The values of maximum gap near the Fermi level and change in volume per atom in the table come from PBE calculations in VASP 6.6.1 on 19 point defects in crystals that contain phosphorus.

| crystal | crystal structure | defect | max. gap near the Fermi level (eV) | change in volume (%) |
|---|---|---|---|---|
| BPO4 | I-4 | Sn-doped, cell of 30 atoms | 4.3 | 6.172 |
| Al2AsP | P3m1 | Zn-doped, cell of 36 atoms | 1.6 | -0.147 |
| Al2GaIn2P5 | Cm | Mg-doped, cell of 30 atoms | 1.6 | -0.513 |
| Al7As4P3 | C2 | Zn-doped, cell of 28 atoms | 1.4 | -0.064 |
| Al4AsP3 | R3m | In-doped, cell of 32 atoms | 1.4 | 1.451 |
| Ga5InP6 | P3m1 | 6.67% Zn | 1.0 | -0.281 |
| GaP | I-4m2 | Ge-doped, +2.4% biaxial strain in the (001) plane, cell of 32 atoms | 1.0 | 0.510 |
| BP | I-4m2 | Be-doped, +1.5% biaxial strain in the (001) plane, cell of 32 atoms | 1.0 | 0.578 |
| AlGa2AsP2 | P3m1 | Si-doped, cell of 24 atoms | 0.9 | 0.970 |
| Al2Ga3As2P3 | Cm | 16.7% Hg | 0.8 | 1.916 |
| Al3GaB2P6 | Cm | Ge-doped, cell of 36 atoms | 0.7 | -0.081 |
| Ga2AsP | Cm | 12.5% S | 0.6 | 1.344 |
| GaAlP2 | Cm | 8.33% Sn | 0.6 | 3.132 |
| AlIn2As2P | P3m1 | Cd-doped, cell of 24 atoms | 0.4 | -0.321 |
| InBP2 | P-4m2 | Al-doped, cell of 32 atoms | 0.4 | 3.373 |
| Al5GaP3N3 | Cm | Sc-doped, cell of 36 atoms | 0.3 | 1.530 |
| Li2ZnCdP2 | R3m | 25% Bi | 0.3 | 4.386 |
| Li3LaSbP | P3m1 | 8.33% Mg | 0.3 | -0.363 |
| Ga4SbP3 | P-43m | Se-doped, cell of 32 atoms | 0.2 | 1.883 |

Sn-doped BPO4 shows the largest change in volume per atom in the table (6.172 %), while Mg-doped Al2GaIn2P5 shows the smallest (-0.513 %). Across the table, the maximum gap near the Fermi level gives no clear guide to the change in volume per atom.